Results for films with (11-20) faces that contain tellurium: ionisation energy, minimum direct gap and electron affinity

The values of ionisation energy, minimum direct gap and electron affinity shown here for 7 films with (11-20) faces that contain tellurium were obtained from calculations with PBEsol, run in VASP 6.6.1.

| crystal | crystal structure | film | ionisation energy (eV) | minimum direct gap (eV) | electron affinity (eV) |
|---|---|---|---|---|---|
| Zn5Te2Se2S(11-20) | R3m | 8.1 Å | 5.458 | 1.83 | 3.6 |
| CdPbTeSe(11-20) | P3m1 | 6.9 Å | 5.000 | 1.75 | 3.4 |
| CaPbTe2(11-20) | – | 9 Å, Te at the surface | 4.716 | 1.68 | 3.3 |
| SnPb4Te4Se(11-20) | R3m | 4.5 Å | 4.713 | 1.05 | 3.7 |
| ScInTeS(11-20) | – | 7 Å, Te at the surface | 4.726 | 0.79 | 4.0 |
| Sc2Tl5Bi3Te10(11-20) | – | 11 Å, Sc at the surface | 4.605 | 0.77 | 4.1 |
| AgInTe2(11-20) | R3m | 9.2 Å | 5.053 | 0.68 | 4.4 |

Of all the entries, Zn5Te2Se2S(11-20) reaches the largest minimum direct gap and AgInTe2(11-20) the smallest, with 1.83 eV and 0.68 eV respectively. As a rule, though not without exceptions, the minimum direct gap is smaller for crystals whose electron affinity is larger.

The tendency does not hold for Zn5Te2Se2S(11-20) and CaPbTe2(11-20). Although the electron affinity of Zn5Te2Se2S(11-20) is larger (3.6 eV compared with 3.3 eV), its minimum direct gap of 1.83 eV is larger than the 1.68 eV of CaPbTe2(11-20). Among the 3 crystals that contain selenium, the minimum direct gap averages 1.54 eV. For the remaining crystals, the average is 0.98 eV.